Calculated mean nearest-neighbour distance, minimum direct gap, density and formation energy: crystals that contain titanium

Here 14 crystals that contain titanium are listed with mean nearest-neighbour distance, minimum direct gap, density and formation energy. These values were calculated in the unnamed plane-wave code with r2SCAN.

```
crystal        structure  mean nearest-neighbour distance (Å)  minimum direct gap (eV)  density (g/cm³)  formation energy (eV/atom)
Ti3Cu2P6TeO24         R3                                 1.62                      0.7             3.51                     -2.3191
HfTi3O8               Pm                                 1.86                      3.6             3.56                     -3.3357
TiSiO4             I-4m2                                 1.79                      2.8             3.87                     -3.0208
SrTiO3          P6_3/mmc                                 2.08                      2.2             4.94                     -3.4122
TiGe3O8             Immm                                 1.89                      2.2             5.67                     -2.1662
Ba2SrTi3O9         P-3m1                                 2.14                      2.4             5.77                     -3.4173
LiTi2BiO6             R3                                 1.93                      3.2             5.91                     -2.6444
Ti2Sn3O10           Cmm2                                 1.99                      2.3             5.93                     -2.4227
ThTi2O6             C2/m                                 1.94                      3.7             6.07                     -3.6211
BaSrTiSnO6          Pmm2                                 2.12                      3.5             6.16                     -2.9430
BaTi2PbO6           Amm2                                 2.02                      3.0             6.95                     -2.9740
TiSnPb2O6           P4mm                                 2.05                      2.7             8.48                     -2.0607
Ti2SnPb3O9        P4/mmm                                 2.13                      2.1             8.58                     -2.1908
Ti2Pt2SiGe         P-4m2                                 2.55                      1.1             9.45                     -1.0224
```

At 2.55 Å, Ti2Pt2SiGe has the largest mean nearest-neighbour distance in the table. At the other end stands Ti3Cu2P6TeO24, with 1.62 Å. The density and the mean nearest-neighbour distance tend to rise together in this table. The tendency fails for BaTi2PbO6 and Ba2SrTi3O9. The density is 6.95 g/cm³ for BaTi2PbO6 and 5.77 g/cm³ for Ba2SrTi3O9. The mean nearest-neighbour distance is 2.02 Å for BaTi2PbO6 and 2.14 Å for Ba2SrTi3O9, so that of BaTi2PbO6 is smaller.